Band gap, effective hole mass and effective electron mass in a set of crystals that contain magnesium

For 8 crystals that contain magnesium, I calculated band gap, effective hole mass and effective electron mass with r2SCAN in VASP 6.6.1, and the table collects them. Before these runs, all structures were relaxed with PBEsol. Keep in mind that the mean atomic mass is simply worked out from the formula.

| crystal | band gap (eV) | hole mass (mₑ) | mean atomic mass (u) | electron mass (mₑ) |
|---|---|---|---|---|
| Mg4Ta2Se9 (P-3c1) | 0.8 | 0.5 | 77.99 | 0.366 |
| MgCd3Se2S2 (Amm2) | 1.7 | 0.4 | 72.95 | 0.159 |
| Mg8Hg4TeSe4S7 (P3m1) | 1.1 | 0.3 | 69.36 | 0.143 |
| Mg7PbTe2Se6 (Amm2) | 2.1 | 2.0 | 69.15 | 0.597 |
| MgZn5O6 (Cm) | 1.6 | 0.7 | 37.27 | 0.227 |
| Mg2SiGeO6 (R3) | 5.4 | 2.3 | 24.53 | 0.418 |
| Mg5ZnO6 (Cmmm) | 3.5 | 0.8 | 23.57 | 0.347 |
| Mg2VBO6 (R3) | 3.3 | 2.6 | 20.64 | 3.175 |

The largest band gap in the table belongs to Mg2SiGeO6 at 5.4 eV, and the smallest to Mg4Ta2Se9 at 0.8 eV. There is a tendency for mean atomic mass and band gap to move in opposite directions: where the mean atomic mass is higher, the band gap is usually smaller. An exception shows up with Mg2SiGeO6, whose mean atomic mass of 24.53 u is higher than that of Mg2VBO6 (20.64 u). Its band gap, 5.4 eV, is nonetheless larger than the 3.3 eV of Mg2VBO6.